### Maximum zone-centre phonon frequency without LO shift and volume per atom for a set of crystals of space group Cmmm

Listed below are 16 crystals of space group Cmmm with their maximum zone-centre phonon frequency without LO shift and volume per atom. These are calculated values, obtained with EAM in LAMMPS 22 Jul 2025.

| crystal | max. phonon at Γ, no LO shift (cm⁻¹) | volume per atom (Å³) |
|---|---|---|
| TiTa | 243 | 17.865 |
| Ta5Mo | 194 | 17.555 |
| TiTaMo4 | 283 | 16.174 |
| WMo3 | 280 | 15.729 |
| ReW | 213 | 14.783 |
| CuPd3 | 232 | 14.146 |
| FeCoPd2 | 255 | 13.229 |
| Fe7PdPt8 | 240 | 13.087 |
| Fe2Ni2PdPt3 | 251 | 12.789 |
| Cu5AgPt2 | 253 | 12.726 |
| Co3Pd | 290 | 12.287 |
| TiFe3Co2 | 375 | 12.188 |
| Fe4Co5Pd | 318 | 11.701 |
| Fe3Ni2Pt | 285 | 11.543 |
| Fe2Co3Pt | 319 | 11.434 |
| Fe2CoNi | 297 | 11.366 |

The volume per atom ranges from 11.366 Å³ for Fe2CoNi to 17.865 Å³ for TiTa. Crystals with a larger volume per atom tend, on the whole, to have a lower maximum zone-centre phonon frequency without LO shift.

This does not hold for TiTaMo4 and Fe7PdPt8. The volume per atom of TiTaMo4 is larger, at 16.174 Å³ against 13.087 Å³, but its maximum zone-centre phonon frequency without LO shift is higher, at 283 cm⁻¹ against 240 cm⁻¹. Another exception is TiTa, whose volume per atom of 17.865 Å³ is larger than that of ReW (14.783 Å³), while its maximum zone-centre phonon frequency without LO shift (243 cm⁻¹) is nonetheless higher than the value for ReW (213 cm⁻¹). Averaged over the 3 crystals that contain tantalum, the volume per atom is 17.198 Å³. For the remaining crystals it is 12.847 Å³.